## Calculated values of Debye temperature, longitudinal speed of sound, shear modulus and lattice parameter a for crystals of space group Fmm2 that contain selenium

Calculated Debye temperature, longitudinal speed of sound, shear modulus and lattice parameter a of 8 crystals of space group Fmm2 that contain selenium are collected in the table. All values were obtained with r2SCAN in the unnamed plane-wave code.

| crystal | elastic Debye temperature (K) | longitudinal speed of sound (km/s) | shear modulus (GPa) | a (Å) |
|---|---|---|---|---|
| ZnCu2SnSe2S2 | 284.5 | 4.591 | 29.03 | 7.794 |
| Zn3CdTe2Se2 | 226.5 | 3.897 | 23.08 | 8.492 |
| In2Ag2TeSe3 | 168.6 | 3.417 | 13.75 | 8.507 |
| Ga2Ag2TeSe3 | 197.5 | 3.670 | 17.49 | 7.990 |
| ZnCd3Te2Se2 | 186.7 | 3.546 | 16.95 | 8.797 |
| Sc2Ag2TeSe3 | 143.4 | 3.522 | 8.15 | 8.713 |
| TiZnCu2Se2S2 | 262.7 | 4.718 | 21.55 | 7.745 |
| ZnCu2PbSe2S2 | 235.1 | 4.032 | 22.68 | 7.969 |

The lattice parameter a is largest for ZnCd3Te2Se2 (8.797 Å) and smallest for TiZnCu2Se2S2 (7.745 Å). Crystals with a higher longitudinal speed of sound tend to have a smaller lattice parameter a. The trend does not hold for ZnCd3Te2Se2 and In2Ag2TeSe3. Although the longitudinal speed of sound of ZnCd3Te2Se2 is higher (3.546 km/s compared with 3.417 km/s), its lattice parameter a is larger, at 8.797 Å against 8.507 Å.